Computed values for crystals that contain tellurium: formation energy, mean nearest-neighbour distance and density

For 8 crystals that contain tellurium, the formation energy, mean nearest-neighbour distance and density were calculated with PBE, using VASP, and are collected in the table below.

```
crystal             formation energy (eV/atom)  mean nearest-neighbour distance (Å)  density (g/cm³)
Fe4Te7S (R3)                            -0.124                                 2.52            8.052
Mg2TeS (Cm)                             -1.099                                 2.56            3.066
ZnCd3Te3Se (R3m)                        -0.489                                 2.72            5.459
MgMnTe2 (P-4m2)                         -0.510                                 2.75            4.253
Cd2HgTe2Se (I-4m2)                      -0.400                                 2.79            6.143
BaTiTe3 (Pm)                            -0.963                                 2.85            5.658
Mg2SnTe3 (Immm)                         -0.614                                 3.01            5.261
Pb4Te2SeS (Pm)                          -0.455                                 3.02            7.569
```

- The density ranges from 3.066 g/cm³ for Mg2TeS to 8.052 g/cm³ for Fe4Te7S.
- There is a general trend in the table. When the density is higher, the formation energy is in most cases higher as well.
- Compare BaTiTe3 with MgMnTe2: the density is higher for BaTiTe3 (5.658 g/cm³) than for MgMnTe2 (4.253 g/cm³), while the formation energy of BaTiTe3 (-0.963 eV/atom) is lower than that of MgMnTe2 (-0.510 eV/atom). This is an exception to the tendency.
- A mean density of 4.193 g/cm³ is found for the 3 crystals that contain magnesium, against 6.576 g/cm³ for the remaining ones.

Not all of these crystals are known to exist outside of calculations, and results of this kind do not decide whether they can be made.